**Results for films that contain sulfur: mean nearest-neighbour distance and surface energy**

For 15 films that contain sulfur, I calculated the mean nearest-neighbour distance and surface energy with PET-OMAD-S in UPET, and the results are in the table below.

| crystal | crystal structure | film | mean nearest-neighbour distance (Å) | surface energy (J/m²) |
|---|---|---|---|---|
| CaCdS2O8(010) | Amm2 | 6.9 Å | 1.6172 | 0.228 |
| Be3HgSe2S2(11-20) | R3m | 7.3 Å | 2.1561 | 0.239 |
| KBiS2(11-20) | R-3m | 4.2 Å | 2.6669 | 0.269 |
| Cd4HgS5(100) | I-4m2 | 4.2 Å | 2.4482 | 0.321 |
| Zn3HgS4(11-20) | P3m1 | 7.7 Å | 2.2944 | 0.326 |
| MgHg4S5(11-20) | R3m | 6.3 Å | 2.4548 | 0.331 |
| Zn3SeS2(11-20) | P3m1 | 3.9 Å | 2.2647 | 0.372 |
| Na4SnS4(001) | P-42_1c | 7.0 Å | 2.5749 | 0.378 |
| CdSO4(100) | Pmn2_1 | 6.5 Å | 1.6068 | 0.382 |
| CaSO4(001) | Cmcm | 3.5 Å | 1.6384 | 0.405 |
| Zn4SeS3(11-20) | P3m1 | 7.6 Å | 2.2816 | 0.405 |
| KCu3S2(100) | C2/m | 19.8 Å | 2.3640 | 0.456 |
| ScTlS2(11-20) | P6_3/mmc | 9.5 Å | 2.6088 | 0.625 |
| Pt2TeS(010) | P2_1/m | 3.8 Å | 2.2927 | 0.732 |
| B2CS(11-20) | R3m | 5.8 Å | 1.6190 | 1.240 |

The highest surface energy belongs to B2CS(11-20) (1.240 J/m²), while CaCdS2O8(010) has the lowest (0.228 J/m²). I can't see any clear relation between the mean nearest-neighbour distance and the surface energy in this table.